## Computed band gap on the k-point mesh, formation energy and maximum atomic spin moment, crystals that contain potassium

The table below gives calculated band gap on the k-point mesh, formation energy and maximum atomic spin moment for 12 crystals that contain potassium, obtained with PBE+U as implemented in VASP. Zero stands for any gap under 0.1 eV. Unlike the other columns, the mean atomic mass comes straight from the composition and involves no calculation of the crystal.

```
crystal,structure,gap on the k-point mesh (eV),mean atomic mass (u),formation energy (eV/atom),max. spin moment of an atom (μB)
Cs2KVF7,P4/mbm,2.0,44,-3.11,1.0
KVFeF6,Imma,2.3,29,-3.01,3.8
KNaFe2F7,Imm2,1.9,28,-2.84,4.4
K2LiFe3F12,C2/m,3.2,27,-2.83,4.4
K2MnSi3O9,R3,1.8,24,-2.79,3.1
KLaCrO4,Cmme,0.7,42,-2.70,2.1
RbK2NiF6,I4/m,2.4,34,-2.63,2.3
KCo2SnF9,C2/c,1.1,34,-2.44,3.2
RbK2VO4,P-1,4.0,35,-2.30,0.0
KLi2MnO3,Cmcm,1.0,22,-1.88,3.8
Cs4K2Mn2O7,P2_1/c,0.0,55,-1.72,3.1
KGdSiS4,P2_1/m,2.4,50,-1.70,6.9
```

The largest band gap on the k-point mesh in the table belongs to RbK2VO4 (4.0 eV), and the smallest to Cs4K2Mn2O7 (0.0 eV). Within this table, formation energy and band gap on the k-point mesh show no clear relationship. For Cs4K2Mn2O7 and KGdSiS4, the formation energy is much the same, -1.72 eV/atom as against -1.70 eV/atom. The band gap on the k-point mesh is not: 0.0 eV for Cs4K2Mn2O7 and 2.4 eV for KGdSiS4. Splitting the table, the 3 crystals that contain manganese average 0.9 eV in band gap on the k-point mesh, and the remainder 2.2 eV.

Not every crystal in this data set has necessarily been made. The calculations do not settle that question, and some entries are purely theoretical.